### Computed shear modulus, formation energy and bulk modulus of some crystals of space group I-4m2 that contain arsenic

For 9 crystals of space group I-4m2 that contain arsenic, the following table gives the shear modulus, formation energy and bulk modulus. All values were calculated with MACE-MPA-0, using MACE.

```
crystal     shear modulus (GPa)  formation energy (eV/atom)  bulk modulus (GPa)
In5Sb2As3                  18.5                     −0.1826                  46
In2CuAsSe2                 19.6                     −0.3797                  51
GaTlAsP                    19.6                     −0.0819                  58
SrMnCoAs2                  30.5                     −0.6094                  62
In5As2P3                   25.4                     −0.2377                  63
AlGa2As3                   34.0                     −0.3983                  71
SrTaNiAs2                  23.8                     −0.6516                  71
CaCoPdAs2                  23.1                     −0.5989                  73
B8Sb4As3P                  53.9                      0.2071                 133
```

Ordering the crystals by formation energy does not bring any evident order to their bulk modulus.